### Computed Fermi velocity and density of states near the Fermi level of selected crystals that contain arsenic

The table below gives the Fermi velocity and density of states near the Fermi level of 9 crystals that contain arsenic. All values were calculated with AM05 in SIESTA 5.4.2. We took the crystal structures from an earlier relaxation with PBEsol.

```
crystal	structure	mean Fermi velocity (×10⁵ m/s)	DOS within 0.2 eV of the Fermi level (states/eV per atom)
Ta2AsP	P-6m2	3.299	0.16
AlGaAsN	Pmm2	4.505	0.16
In2AsN	P3m1	3.998	0.18
GaInAsN	Pmm2	5.258	0.23
GaSbAsN	Pmm2	5.893	0.23
FeAs	zinc blende	3.246	0.90
FeAs	NiAs type	3.185	0.95
FeAs	P6_3/mmc	2.293	1.36
FeAs	rock salt	2.858	1.55
```

Ta2AsP and FeAs (zinc blende) have nearly the same Fermi velocity (3.299 ×10⁵ m/s and 3.246 ×10⁵ m/s) but clearly different density of states near the Fermi level (0.16 states/eV per atom and 0.90 states/eV per atom). In most cases, the crystals with a higher Fermi velocity are those with a lower density of states near the Fermi level. Compare GaInAsN with Ta2AsP. The Fermi velocity of GaInAsN is higher (5.258 ×10⁵ m/s against 3.299 ×10⁵ m/s), while its density of states near the Fermi level is higher (0.23 states/eV per atom against 0.16 states/eV per atom), contrary to the tendency. The mean density of states near the Fermi level is 1.19 states/eV per atom for the 4 crystals that contain iron and 0.19 states/eV per atom for all others.